## Results for point defects in crystals that contain lead: defect formation energy, maximum shift of a host atom and outward shift of the neighbours

All values in the table were calculated with PBEsol using GPAW. They cover the defect formation energy, maximum shift of a host atom and outward shift of the neighbours of 14 point defects in crystals that contain lead.

| crystal | crystal structure | defect | defect formation energy (eV) | max. shift of a host atom (Å) | mean outward shift of neighbours (Å) |
|---|---|---|---|---|---|
| Ge7Pb | P3m1 | Ge vacancy (site 2 of 7), cell of 31 atoms | 1.948 | 0.5 | −0.429 |
| CdPb4Te4S | R3m | Cd-on-Pb antisite (site 1 of 4), cell of 30 atoms | 0.316 | 0.2 | −0.162 |
| SnPb2Se3 | P-3m1 | Se vacancy (next to 6 Pb), cell of 23 atoms | 2.067 | 0.1 | −0.093 |
| ZnCu2PbS4 | I-4 | Zn vacancy, cell of 31 atoms | 2.347 | 0.1 | −0.061 |
| PbBi2Se4 | – | Se vacancy (3-fold site), sheet, cell of 27 atoms | 1.635 | 0.1 | −0.053 |
| Ge3PbTe4 | Cm | Pb-on-Te antisite (site 2 of 3), cell of 24 atoms | 1.566 | 0.1 | −0.046 |
| Si2PbC3 | P3m1 | C vacancy (site 4 of 6), cell of 35 atoms | 3.499 | 0.3 | −0.041 |
| PbBi2Te4 | – | Bi-on-Pb antisite, sheet, cell of 28 atoms | 0.863 | 0.0 | −0.036 |
| SnPb3Te4 | Pm-3m | Pb vacancy, cell of 31 atoms | 1.836 | 0.1 | −0.023 |
| PbS2 | I4/mcm | Pb vacancy, cell of 23 atoms | 0.619 | 0.3 | 0.026 |
| LaPbB12 | P4/mmm | B vacancy (site 1 of 3), cell of 27 atoms | 3.403 | 0.2 | 0.030 |
| Pb2SeS | R-3m | Pb-on-Se antisite, cell of 28 atoms | 2.835 | 0.1 | 0.061 |
| SnPb3TeSe2S | Pmmm | Te-on-S antisite, cell of 32 atoms | 0.698 | 0.1 | 0.122 |
| Si3SnPbC3 | – | Si-on-C antisite (site 2 of 3), sheet, cell of 32 atoms | 2.419 | 0.4 | 0.321 |

The largest outward shift of the neighbours belongs to the Si-on-C antisite in Si3SnPbC3 and the smallest outward shift of the neighbours to the Ge vacancy in Ge7Pb. Sorting by outward shift of the neighbours leaves the defect formation energy without a recognizable pattern. The mean outward shift of the neighbours is 0.082 Å for the 4 crystals that contain tin and −0.071 Å for all others. Defect energies are for neutral defects, with atoms exchanged against the pure elements.